**Calculation of work function and maximum atomic spin moment for films with (100) faces**

The table lists the work function and maximum atomic spin moment of 16 films with (100) faces, as calculated with PBEsol in SIESTA 5.4.2.

```
crystal         crystal structure                    film  work function (eV)  max. spin moment of an atom (μB)
VGeO4(100)                   Cmmm                   6.3 Å               5.971                             0.930
CrO2(100)                       –   9 Å, O at the surface               5.850                             2.140
VO2(100)                 P4_2/mnm                  11.3 Å               5.615                             1.249
Cr2SO3(100)                     –   9 Å, S at the surface               5.610                             2.367
CoNi2(100)                   C2/m                   6.0 Å               5.066                             1.723
FeNi3(100)                   Pmmn                   8.0 Å               5.037                             2.974
CoNi4(100)                   C2/m                  10.6 Å               4.740                             1.748
CoCuAg2(100)                 Ama2                   4.3 Å               4.644                             1.730
MnAs(100)                    Pnma                   5.4 Å               4.613                             3.305
CoNi3(100)                 I4/mmm                   5.2 Å               4.579                             1.934
Mn2CoNiP2(100)             Pmn2_1                   6.8 Å               4.365                             3.256
Zn2AgRu(100)                    –  7 Å, Ag at the surface               4.363                             0.829
Zn2CdRu(100)                    –  7 Å, Cd at the surface               4.274                             0.455
Co4Ni(100)                   C2/m                  10.6 Å               4.271                             1.870
LaCoAgGe2(100)              I-4m2                   4.2 Å               3.703                             0.000
Fe2Co(100)                   Fmmm                   4.2 Å               3.574                             3.079
```

Across these crystals, the work function gives no clear indication of the maximum atomic spin moment.